**Table of electron affinity and band gap: films that contain gallium**

This table holds calculated electron affinity and band gap for 9 films that contain gallium. The calculations were done in VASP 6.6.1 at the PBEsol level.

```
crystal           crystal structure                     film  electron affinity (eV)  band gap (eV)
Al3Ga2InN6(010)                  Cm                    4.8 Å                     4.2          1.452
MgAlGaO4(11-20)                 R3m                    4.7 Å                     3.7          2.799
Ga2AsP(010)                      Cm                   17.6 Å                     3.9          1.107
Y2Al3Ga5N10(110)                  –   10 Å, Y at the surface                     4.4          0.352
ScGa2InO6(100)                    –  13 Å, Sc at the surface                     4.1          2.377
Ga3SbP2(11-20)                 P3m1                    6.0 Å                     4.9          0.206
Ga5InAs6(010)                    Cm                    6.1 Å                     4.9          0.181
AlGa4As4P(100)                 Imm2                    6.0 Å                     5.0          0.197
AlGaPN(11-20)                   R3m                    8.6 Å                     4.4          0.257
```

On the whole, a larger band gap goes together with a smaller electron affinity in this table. Compare Al3Ga2InN6(010) with Ga2AsP(010). The band gap of Al3Ga2InN6(010) is larger (1.452 eV against 1.107 eV), while its electron affinity is larger (4.2 eV against 3.9 eV), contrary to the tendency. The band gap ranges from 0.181 eV for Ga5InAs6(010) to 2.799 eV for MgAlGaO4(11-20).